Computed outward shift of the neighbours and density of states near the Fermi level for selenium vacancies in crystals that contain selenium

For 9 selenium vacancies in crystals that contain selenium, the table gives the outward shift of the neighbours and density of states near the Fermi level obtained from rev-vdW-DF2 calculations in VASP.

```
crystal    crystal structure                                       defect  mean outward shift of neighbours (Å)  DOS within 0.4 eV of the Fermi level (states/eV per atom)
PtSeS                  P-3m1                 Se vacancy, cell of 23 atoms                                 −0.01                                                       0.28
HfTiSe4                P-3m1  Se vacancy (next to 3 Ti), cell of 23 atoms                                  0.24                                                       0.52
TaNbW2Se8               Pmm2   Se vacancy (site 1 of 4), cell of 23 atoms                                  0.18                                                       0.24
Mo2Te3Se              P2_1/m                 Se vacancy, cell of 23 atoms                                 −0.04                                                       0.44
TaW2MoSe8               Pmm2   Se vacancy (site 3 of 4), cell of 23 atoms                                 −0.13                                                       0.19
NbWSe4                 P-6m2  Se vacancy (next to 3 Nb), cell of 23 atoms                                  0.17                                                       0.27
TaMoSe2S2              P-6m2                 Se vacancy, cell of 23 atoms                                 −0.05                                                       0.47
NbWSe3S                 P3m1   Se vacancy (site 2 of 3), cell of 23 atoms                                 −0.05                                                       0.47
ZrHfTeSe3               P3m1   Se vacancy (site 3 of 3), cell of 23 atoms                                  0.09                                                       0.44
```

Across this set, the density of states near the Fermi level does not follow the outward shift of the neighbours in any clear way.